### A table of minimum direct gaps for crystals that contain indium

I calculated the minimum direct gaps of 8 crystals that contain indium with BLYP. The program used was VASP 6.6.1. The results are collected in the table. The crystal structures had been relaxed with PBE before these calculations. The calculations did not produce the mean atomic mass. It was worked out from the formula.

| crystal | mean atomic mass (u) | minimum direct gap (eV) |
|---|---|---|
| GaIn2BiSe6 (R3) | 98.22 | 0.926 |
| GaInSe2 (I222) | 85.62 | 0.203 |
| GaIn2BiS6 (R3) | 70.07 | 1.440 |
| GaInS2 (I222) | 62.17 | 0.374 |
| GaIn2BiO6 (R3) | 60.43 | 2.471 |
| In2Ge2O7 (C2/m) | 44.26 | 1.806 |
| Al2GaInS6 (R3) | 43.09 | 1.333 |
| Al2GaInO6 (R3) | 33.45 | 3.260 |

Al2GaInO6 has a minimum direct gap of 3.260 eV. This is the largest minimum direct gap in the table. GaInSe2 has the smallest minimum direct gap, at 0.203 eV. When the mean atomic mass is higher, the minimum direct gap is usually smaller. The trend does not hold for GaIn2BiO6 and Al2GaInS6. GaIn2BiO6 has a mean atomic mass of 60.43 u, while Al2GaInS6 has 43.09 u. However, GaIn2BiO6 has a minimum direct gap of 2.471 eV, which is larger than the 1.333 eV of Al2GaInS6. A mean minimum direct gap of 2.512 eV is found for the 3 crystals that contain oxygen. The remaining crystals give a mean of 0.855 eV. Not every crystal here has been made. Some exist only on paper. The calculations do not tell us which ones can be made.